# Crystals of space group Fmmm that contain tin: volume per atom and density

For 7 crystals of space group Fmmm that contain tin, volume per atom and density were calculated with r2SCAN, using VASP 6.6.1. The table gives the results. No calculation went into the mean atomic mass. It is taken from the formula.

```
crystal        mean atomic mass (u)  volume per atom (Å³)  density (g/cm³)
CdSnPb                          146                27.474             8.83
Sn                              119                27.291             7.22
MgSnPb                          117                26.438             7.33
GeSn                             96                23.361             6.80
SnSiO4                           35                22.812             2.56
HfSiGe2Sn4O16                    45                10.904             6.87
ZrSi4GeSn2O16                    32                 9.815             5.43
```

8.83 g/cm³ for CdSnPb is the highest density listed. The lowest is 2.56 g/cm³, for SnSiO4. Sorting by density brings out a trend. A higher density generally means a higher mean atomic mass. Against the trend, MgSnPb has a higher density than Sn, 7.33 g/cm³ against 7.22 g/cm³, and a mean atomic mass that is lower, 117 u against 119 u. For reference: density equals mean atomic mass over volume per atom, times 1.6605 to convert u/Å³ to g/cm³.